Each row of the table below is one of 17 films that contain cadmium. The columns give the minimum direct gap, ionisation energy and electron affinity, which we calculated with HSE06 in VASP. As a first step, done beforehand, the crystal structures had been relaxed with PBE.

```
crystal            crystal structure                    film  minimum direct gap (eV)  ionisation energy (eV)  electron affinity (eV)
ZnCdO2(11-20)                    R3m                   6.9 Å                     2.20                     6.7                     4.5
CdO(110)                 zinc blende                   5.5 Å                     1.94                     6.4                     4.5
ZnCdHgSe3(11-20)                P3m1                   8.6 Å                     1.92                     6.2                     4.3
CdHg2Te2S(11-20)                P3m1                   9.1 Å                     1.56                     5.7                     4.2
CdSe(110)                zinc blende                   8.7 Å                     2.23                     6.3                     4.1
Cd2TeSe(11-20)                  P3m1                   9.1 Å                     2.23                     6.1                     3.9
MgZnCdO3(001)                      –  9 Å, Cd at the surface                     1.45                     5.3                     3.8
CdTe(110)                zinc blende                  11.7 Å                     2.01                     5.8                     3.8
Zn2CdS3(100)                   I-4m2                   7.9 Å                     3.04                     6.6                     3.6
Zn4CdTe2S3(11-20)                R3m                   8.3 Å                     2.57                     6.1                     3.5
CdS(10-10)                    P6_3mc                   3.6 Å                     2.88                     6.4                     3.5
MgCd2Te3(11-20)                 P3m1                   7.0 Å                     2.51                     5.9                     3.4
LiCdAs(110)             half-Heusler                   8.9 Å                     1.18                     4.6                     3.4
ZnCdTe2(11-20)                  P3m1                   9.0 Å                     2.52                     5.9                     3.4
BaCd2TeC(11-20)                 P3m1                   8.8 Å                     1.20                     4.2                     3.0
BaCd2As2(10-11)                P-3m1                   7.1 Å                     1.39                     4.0                     2.6
Cs2CdCl4(100)                 I4/mmm                  10.8 Å                     4.89                     6.8                     2.4
```

Of all the crystals, Cs2CdCl4(100) had the largest minimum direct gap (4.89 eV), while LiCdAs(110) had the smallest (1.18 eV). The ionisation energy and the minimum direct gap tended to move together. Crystals whose ionisation energy was higher mostly had a minimum direct gap that was larger. The trend breaks for CdO(110) and ZnCdTe2(11-20). Although the ionisation energy of CdO(110) is higher (6.4 eV, compared with 5.9 eV for ZnCdTe2(11-20)), the minimum direct gap of CdO(110) is smaller (1.94 eV, compared with 2.52 eV). We compared ZnCdO2(11-20) and Cs2CdCl4(100), which had nearly the same ionisation energy: 6.7 eV and 6.8 eV. Their minimum direct gap came out clearly different, at 2.20 eV and 4.89 eV.